### Calculated formation energy and shear modulus for crystals that contain titanium

The table lists the formation energy and shear modulus of 6 crystals that contain titanium, all calculated with PET-OMat-S in UPET.

```
crystal      structure  formation energy (eV/atom)  shear modulus (GPa)
Hf4Ti3IrSi8         Pm                       −0.69                 75.5
Ti3AlRu2        P4/mmm                       −0.59                 69.8
ZrTiC2          P6_3mc                       −0.36                 43.3
TiAgPt2         P4/mmm                       −0.46                 49.0
Ti2C             Fd-3m                       −0.67                 65.1
Hf2TiVN4          Cmmm                       −1.58                132.9
```

Sorting the table by formation energy shows the shear modulus decreasing for the most part. An exception is Ti3AlRu2: its formation energy is higher than that of Ti2C (−0.59 eV/atom against −0.67 eV/atom), yet its shear modulus is higher (69.8 GPa against 65.1 GPa). The shear modulus ranges from 43.3 GPa for ZrTiC2 to 132.9 GPa for Hf2TiVN4.